**Calculated minimum direct gaps of crystals that contain tellurium**

Listed here are 17 crystals that contain tellurium together with their minimum direct gaps. The calculations used r2SCAN as implemented in VASP. The calculations start from structures already relaxed with r2SCAN+rVV10. The column of mean atomic mass is taken from the formulas alone.

| crystal | structure | minimum direct gap (eV) | mean atomic mass (u) |
|---|---|---|---|
| W4Te7Se | Pm | 0.947 | 142.3 |
| Ge2Sb4Te5Se3 | Cm | 0.527 | 107.7 |
| MoTe2 | P6_3/mmc | 1.080 | 117.0 |
| Sc2Te2Se | R-3m | 1.305 | 84.8 |
| GeBiSbTe4 | R-3m | 0.615 | 130.5 |
| W2Te2SeS | P3m1 | 0.299 | 122.3 |
| Sb2TeSe2 | R3m | 0.526 | 105.8 |
| W3Te5Se | Cm | 1.141 | 140.9 |
| GeBi2Te4 | R-3m | 0.897 | 143.0 |
| PbSb2Te4 | R-3m | 0.499 | 137.3 |
| SnTe | Pnma | 0.771 | 123.2 |
| WTeSe | P6_3mc | 1.378 | 130.1 |
| GeSnBi4Te8 | C2/m | 0.774 | 146.3 |
| W3Te5O | Cm | 0.995 | 133.9 |
| InGeTe3 | P-31m | 0.992 | 114.0 |
| Bi2Te2S | R-3m | 0.586 | 141.0 |
| Bi2Te2Se | R-3m | 0.520 | 150.4 |

WTeSe and W2Te2SeS mark the two ends of the range in minimum direct gap, with 1.378 eV and 0.299 eV. No clear trend links mean atomic mass to minimum direct gap in this set. Split by whether they contain antimony, the crystals differ in mean minimum direct gap: 0.542 eV for those 4, 0.899 eV for the others.